# Ionisation energy and electron affinity of sheets that contain sulfur

In the table that follows, each of 6 sheets that contain sulfur is listed with its ionisation energy and electron affinity, as calculated in VASP with r2SCAN+rVV10. The calculations were done on structures relaxed beforehand with a separate method, PBE+D3(BJ).

| crystal | form | ionisation energy (eV) | electron affinity (eV) |
|---|---|---|---|
| Bi4Te3S3 | 2 layers | 5.284 | 5.00 |
| MoS2 | 4 layers | 5.450 | 4.43 |
| PtS2 | 4 layers | 5.520 | 5.00 |
| Ti3SnS8 | 2 layers | 6.384 | 6.37 |
| HfS2 | 5 layers | 6.549 | 5.24 |
| ZrS2 | turned 180°, S over S | 6.709 | 5.46 |

The electron affinity ranges from 4.43 eV for MoS2 up to 6.37 eV for Ti3SnS8. If we order the crystals by ionisation energy, the electron affinity mostly increases along the list, so a higher ionisation energy tends to come with a larger electron affinity. MoS2 and Bi4Te3S3 go against this tendency. MoS2 has the higher ionisation energy (5.450 eV against 5.284 eV), yet its electron affinity is smaller: 4.43 eV against 5.00 eV.